**Crystals of space group R-3m: densities of states near the Fermi level**

Given below are densities of states near the Fermi level of 6 crystals of space group R-3m, as calculated with PBE+D3(BJ) using Quantum ESPRESSO 7.5. Relaxation of the structures was done earlier, with PBE, a different method. The mean atomic mass is not a calculated result. It follows from the formula.

```
crystal     DOS within 0.2 eV of the Fermi level (states/eV per atom)  mean atomic mass (u)
ZnAu4                                                            0.30                170.65
Ca4Cu2PbBi                                                       0.29                 87.95
LiAg                                                             0.33                 57.41
MgSiAs2                                                          0.44                 50.56
MgSiP2                                                           0.38                 28.58
MgAl                                                             0.42                 25.64
```

The density of states near the Fermi level ranges from 0.29 states/eV per atom for Ca4Cu2PbBi to 0.44 states/eV per atom for MgSiAs2. Where the mean atomic mass is higher, the density of states near the Fermi level is usually lower.

Against this trend, the density of states near the Fermi level of ZnAu4 (0.30 states/eV per atom) is higher than that of Ca4Cu2PbBi (0.29 states/eV per atom), even though the mean atomic mass of ZnAu4 (170.65 u) is higher than that of Ca4Cu2PbBi (87.95 u). Averaged over the 3 crystals that contain magnesium, the density of states near the Fermi level is 0.41 states/eV per atom. Over the remaining crystals it is 0.31 states/eV per atom.